# Films that contain indium: ionisation energy, electron affinity and minimum direct gap

For 6 films that contain indium we computed the ionisation energy, electron affinity and minimum direct gap with revPBE+D3(BJ) in SIESTA, and the results are collected in the table. The crystal structures were relaxed beforehand with PBE, a different method from the one used for these values.

| crystal | crystal structure | film | ionisation energy (eV) | electron affinity (eV) | minimum direct gap (eV) |
|---|---|---|---|---|---|
| InN(10-10) | wurtzite | 12.4 Å | 4.915 | 4.567 | 0.35 |
| Al2In3Sb3As2(11-20) | R3m | 6.7 Å | 4.706 | 4.262 | 0.48 |
| InCuSeS(010) | Cc | 12.1 Å | 4.847 | 4.171 | 0.68 |
| In2SbP(11-20) | P3m1 | 8.9 Å | 4.735 | 3.607 | 1.13 |
| InHO2(100) | Pmn2_1 | 11.7 Å | 6.059 | 4.564 | 1.51 |
| Ga2In3Sb4As(11-20) | R3m | 4.5 Å | 4.705 | 3.458 | 1.52 |

The minimum direct gap spans the range from 0.35 eV for InN(10-10) to 1.52 eV for Ga2In3Sb4As(11-20). The minimum direct gap and the electron affinity broadly run against each other here. Where the minimum direct gap is larger, the electron affinity is mostly smaller. An example that breaks the trend is InHO2(100), which has a larger minimum direct gap than InCuSeS(010) (1.51 eV and 0.68 eV) but an electron affinity that is larger (4.564 eV and 4.171 eV). For InHO2(100) the minimum direct gap is 1.51 eV, for Ga2In3Sb4As(11-20) it is 1.52 eV, almost the same. Their electron affinity, on the other hand, is 4.564 eV and 3.458 eV.